Below are 16 films with (110) faces. For each, the electron affinity and minimum direct gap were calculated with PBE, using GPAW. The geometries were not relaxed with the same method. They had been relaxed with LDA in advance.

| crystal | crystal structure | film | electron affinity (eV) | minimum direct gap (eV) |
|---|---|---|---|---|
| CaF2(110) | fluorite | 20.7 Å | 0.9 | 5.7 |
| CsCl(110) | CsCl type | 14.0 Å | 0.9 | 4.6 |
| CsRb2Cl3(110) | – | 8 Å, Rb at the surface | 1.3 | 4.3 |
| GaPO4(110) | C222_1 | 9.7 Å | 3.8 | 4.1 |
| SiO2(110) | rutile | 11.8 Å | 3.8 | 4.0 |
| MgO(110) | zinc blende | 9.6 Å | 2.5 | 3.3 |
| CsTl2Cl3(110) | – | 8 Å, Tl at the surface | 3.7 | 2.8 |
| ZnSnP2(110) | I-42d | 3.9 Å | 4.1 | 1.5 |
| ScAlN2(110) | P4/mmm | 12.8 Å | 2.3 | 1.2 |
| ZrSnS4(110) | Imma | 10.2 Å | 4.9 | 1.2 |
| In3AsP2(110) | – | 12 Å, As at the surface | 3.8 | 1.1 |
| ZnSnSb2(110) | I-42d | 4.4 Å | 4.2 | 0.9 |
| CsAg2Cl3(110) | – | 8 Å, Ag at the surface | 6.2 | 0.8 |
| In3SbP2(110) | – | 12 Å, Sb at the surface | 3.8 | 0.5 |
| CdO(110) | zinc blende | 14.2 Å | 5.4 | 0.3 |
| In4Se3(110) | Pnnm | 9.3 Å | 4.3 | 0.3 |

An inverse trend is visible. Crystals with a larger minimum direct gap mostly show a smaller electron affinity. GaPO4(110) is an exception. Its minimum direct gap is larger than that of ScAlN2(110) (4.1 eV against 1.2 eV). Yet its electron affinity, 3.8 eV, is larger than that of ScAlN2(110), 2.3 eV. ZrSnS4(110) is a further exception. Its minimum direct gap is larger than that of In3SbP2(110), 1.2 eV against 0.5 eV. Yet its electron affinity is larger, 4.9 eV against 3.8 eV.